**Volume per atom and formation energy of crystals of three elements**

The volume per atom and formation energy below were calculated for 6 crystals of three elements with PBEsol, using VASP.

```
crystal                    volume per atom (Å³)  formation energy (eV/atom)
ScInP2 (P4/mmm)                          19.550                      -0.677
Sn5Se4S (Immm)                           25.810                      -0.444
HfTiC2 (R-3m)                            11.083                      -0.932
Au2HgN (P4/mmm)                          21.967                       0.840
Zr4Si7Ge (C2)                            16.397                      -0.660
ScPbO3 (cubic perovskite)                13.715                      -2.013
```

- The volume per atom ranges from 11.083 Å³ for HfTiC2 to 25.810 Å³ for Sn5Se4S.
- Crystals with a higher formation energy mostly have a larger volume per atom as well.
- Not all crystals follow this. HfTiC2 has a higher formation energy than ScPbO3 (-0.932 eV/atom against -2.013 eV/atom) but a smaller volume per atom (11.083 Å³ against 13.715 Å³).